Calculations with PBEsol, carried out in GPAW, yielded the effective hole mass, band gap and effective electron mass of the 12 crystals of 5 elements shown in the table. Before the present calculations, all structures had been relaxed using r2SCAN. The column of mean atomic mass is taken from the formulae and does not depend on the calculations.

\begin{tabular}{lrrrrr}
\hline
crystal & structure & hole mass (mₑ) & band gap (eV) & electron mass (mₑ) & mean atomic mass (u) \\
\hline
Hf2Sn2Te3Se4S & P1 & 0.7 & 0.46 & 0.60 & 110.4 \\
MgZnAlCuTe4 & I-4 & 0.3 & 1.22 & 0.11 & 86.3 \\
Zn2Cd2TeSe2S & P2 & 0.2 & 0.55 & 0.07 & 84.1 \\
Zn3CdTeSe2S & Cm & 0.2 & 0.78 & 0.09 & 78.3 \\
AlGaIn4As3P3 & Cm & 0.1 & 0.30 & 0.04 & 72.8 \\
ZrTiSnPb3O9 & Cm & 0.7 & 2.48 & 0.39 & 68.2 \\
Al2Ga2SbAs2P & Ama2 & 0.2 & 0.70 & 0.15 & 62.0 \\
MgCu2SiSe3S & Cm & 0.4 & 0.87 & 0.13 & 56.1 \\
ScAlCuAgS4 & I-4 & 1.3 & 1.50 & 1.79 & 46.4 \\
K2Na2H4Se3S & Cm & 0.8 & 2.42 & 0.32 & 33.1 \\
Mg3ZnSi2Sn2O12 & P1 & 2.7 & 2.22 & 0.35 & 31.2 \\
K2Na2H4SeS3 & Cm & 0.9 & 2.74 & 0.34 & 25.3 \\
\hline
\end{tabular}

The effective electron mass ranges from 0.04 mₑ for AlGaIn4As3P3 to 1.79 mₑ for ScAlCuAgS4. A general tendency is observed for the effective hole mass and the effective electron mass to rise together.

An exception is formed by K2Na2H4SeS3 and Hf2Sn2Te3Se4S: K2Na2H4SeS3 has the larger effective hole mass (0.9 mₑ against 0.7 mₑ), yet its effective electron mass is smaller (0.34 mₑ against 0.60 mₑ). For the 3 crystals that contain copper, the mean effective electron mass amounts to 0.68 mₑ. For all others it is 0.26 mₑ. The band gaps given by PBEsol tend to be smaller than measured ones. It cannot be concluded from these calculations that all of the crystals can be made. Some exist only on paper.